Outward shift of the neighbours and defect formation energy of point defects in crystals that contain silicon

The table below holds calculated values of outward shift of the neighbours and defect formation energy for 14 point defects in crystals that contain silicon. All of them come from r2SCAN runs in the unnamed code.

```
crystal      crystal structure                                                                 defect  mean outward shift of neighbours (Å)  defect formation energy (eV)
CaCdSi2O6                 C2/c                                           Cd vacancy, cell of 39 atoms                                 0.087                           6.4
Sc2AlSi2                P4/mbm                                    Si-on-Sc antisite, cell of 30 atoms                                -0.003                           4.1
W3MoSi8                   Cmmm                              W vacancy (site 2 of 2), cell of 35 atoms                                -0.040                           3.4
VSiC2                     P3m1                       Si-on-C antisite (next to 4 V), cell of 32 atoms                                 0.334                           2.8
MnPd5Si                 P4/mmm                                    Mn-on-Si antisite, cell of 28 atoms                                 0.071                           2.5
CoSi2                 fluorite                                           Si vacancy, cell of 23 atoms                                -0.022                           2.1
SiSn3C4                  P-43m                                            C vacancy, cell of 31 atoms                                -0.050                           2.0
Zr2WSi2                 P4/mbm                                            W vacancy, cell of 29 atoms                                 0.049                           2.0
ThTc2Si2                I4/mmm  Tc vacancy, +1.6% biaxial strain in the (001) plane, cell of 24 atoms                                -0.013                           1.8
Zr2PtIr3Si4              P-4m2                      Zr-on-Ir antisite (4-fold site), cell of 40 atoms                                 0.213                           1.5
Ti2SiGe                   C2/m  Ge vacancy, +2.4% biaxial strain in the (001) plane, cell of 35 atoms                                -0.068                           1.0
Co3IrSi4                    R3                                    Co-on-Ir antisite, cell of 32 atoms                                -0.057                           0.2
Si3Ge4Sn                 P-4m2                                    Ge-on-Sn antisite, cell of 32 atoms                                -0.126                          -0.2
SiGe3O8                     C2                      Si-on-Ge antisite (site 1 of 2), cell of 24 atoms                                -0.121                          -3.7
```

The Si-on-Ge antisite in SiGe3O8 shows the lowest defect formation energy, -3.7 eV, and the Cd vacancy in CaCdSi2O6 the highest, 6.4 eV. A higher defect formation energy tends to go with a larger outward shift of the neighbours. The W vacancy in W3MoSi8 and the Zr-on-Ir antisite in Zr2PtIr3Si4 go against this tendency: the W vacancy in W3MoSi8 has the higher defect formation energy (3.4 eV against 1.5 eV), yet its outward shift of the neighbours is smaller (-0.040 Å against 0.213 Å). Crystals that contain germanium (3 of them) reach a mean defect formation energy of -1.0 eV, against 2.6 eV for the rest.

Each defect is neutral, and its energy counts the exchanged atoms against the pure elements.